This table gives the formation energy, density of states near the Fermi level and volume per atom of 12 crystals that contain nickel. The values come from PBEsol calculations run in VASP.

| crystal | structure | formation energy (eV/atom) | DOS within 0.2 eV of the Fermi level (states/eV per atom) | volume per atom (Å³) |
|---|---|---|---|---|
| HfCoNiSi2 | P4/nmm | −0.84 | 0.53 | 13.1 |
| Zr2HfNiSi4 | Pm | −0.68 | 0.51 | 16.1 |
| CoNiPd2Si4 | Pm | −0.60 | 0.26 | 13.1 |
| Ti2Ni2Si3Ge | Pm | −0.49 | 0.57 | 13.6 |
| Co3NiSi2Ge2 | Pm | −0.47 | 0.39 | 12.2 |
| NiPtGe2 | Pmn2_1 | −0.43 | 0.30 | 14.8 |
| Ni3RuSiGe3 | Pm | −0.42 | 0.27 | 13.2 |
| MnNiAs | Pmm2 | −0.22 | 0.54 | 12.6 |
| MnFeNi6 | Fm-3m | −0.09 | 0.79 | 10.7 |
| Ni2Cu3AgSn2 | Pmm2 | −0.02 | 0.45 | 14.0 |
| NiAg5Sn2 | Pm | −0.01 | 0.37 | 17.2 |
| CoNiCu2 | I-4m2 | 0.12 | 1.24 | 10.8 |

The density of states near the Fermi level and the formation energy show no clear relation in this table.